Below are the lattice parameters a of 11 crystals with the spinel structure that contain oxygen. They come from SevenNet-l3i5 calculations in SevenNet. The mean atomic mass is not a calculated result. It follows from the formula.

| crystal | mean atomic mass (u) | a (Å) |
|---|---|---|
| Cd2SiO4 | 45 | 8.8178 |
| Zn2SnO4 | 45 | 8.7714 |
| Ga2CdO4 | 45 | 8.7460 |
| Mg2SnO4 | 33 | 8.6726 |
| ZnRh2O4 | 48 | 8.6518 |
| MgTi2O4 | 26 | 8.5405 |
| CdAl2O4 | 33 | 8.4724 |
| Zn2GeO4 | 38 | 8.4558 |
| Ga2CoO4 | 37 | 8.4554 |
| MnAl2O4 | 25 | 8.3035 |
| Zn2SiO4 | 32 | 8.2658 |

For lattice parameter a, Cd2SiO4 stands at the top with 8.8178 Å. Zn2SiO4 stands at the bottom with 8.2658 Å. A trend links the two properties. When the lattice parameter a is larger, the mean atomic mass is usually higher as well.

Compare MgTi2O4 with Ga2CoO4. The lattice parameter a of MgTi2O4 is larger, at 8.5405 Å against 8.4554 Å. But its mean atomic mass is lower, at 26 u against 37 u. Along Zn2SiO4 8.2658 Å, Zn2GeO4 8.4558 Å, Zn2SnO4 8.7714 Å, the lattice parameter a goes up at each step. The series differs in one element, which moves down its group. Compare Mg2SnO4 and ZnRh2O4. Their lattice parameters a, 8.6726 Å and 8.6518 Å, are almost equal. Their mean atomic masses, 33 u and 48 u, are clearly different. The 3 crystals that contain cadmium have a mean lattice parameter a of 8.6787 Å. The others have a mean of 8.5146 Å.